Data brief: mean nearest-neighbour distance, effective electron mass and bulk modulus of crystals of space group Pmm2

Below are mean nearest-neighbour distance, effective electron mass and bulk modulus of 13 crystals of space group Pmm2. None of the values is measured. They were computed in the unnamed code with PBEsol.

| crystal | mean nearest-neighbour distance (Å) | electron mass (mₑ) | bulk modulus (GPa) |
|---|---|---|---|
| Mg3HgTe3S | 2.63 | 0.150 | 40 |
| MgZn5Te6 | 2.64 | 0.097 | 47 |
| MgZn5Se6 | 2.45 | 0.107 | 62 |
| GaInAsP | 2.47 | 0.032 | 68 |
| BeCdSeS | 2.27 | 0.183 | 70 |
| Al2In4AsP5 | 2.47 | 0.099 | 71 |
| MgZn5S6 | 2.33 | 0.182 | 75 |
| Mg3Cd3SeS5 | 2.63 | 0.248 | 79 |
| Ca2In2O5 | 2.08 | 0.275 | 93 |
| Ti2SnPb3O9 | 2.03 | 0.581 | 110 |
| BaZr2SnO6 | 2.15 | 0.792 | 134 |
| BaSrHfTiO6 | 2.10 | 0.635 | 152 |
| BaSrZr2O6 | 2.21 | 0.568 | 154 |

BaZr2SnO6 has the largest effective electron mass in the table: 0.792 mₑ. GaInAsP has the smallest: 0.032 mₑ. The effective electron mass and the bulk modulus tend to rise together. Crystals with a larger effective electron mass mostly have a higher bulk modulus.

Compare Mg3HgTe3S with GaInAsP. The effective electron mass of Mg3HgTe3S is larger, at 0.150 mₑ against 0.032 mₑ. The bulk modulus of Mg3HgTe3S is lower, at 40 GPa against 68 GPa. This breaks the trend. Mean effective electron mass: 0.665 mₑ for the 3 crystals that contain barium, 0.195 mₑ for all others.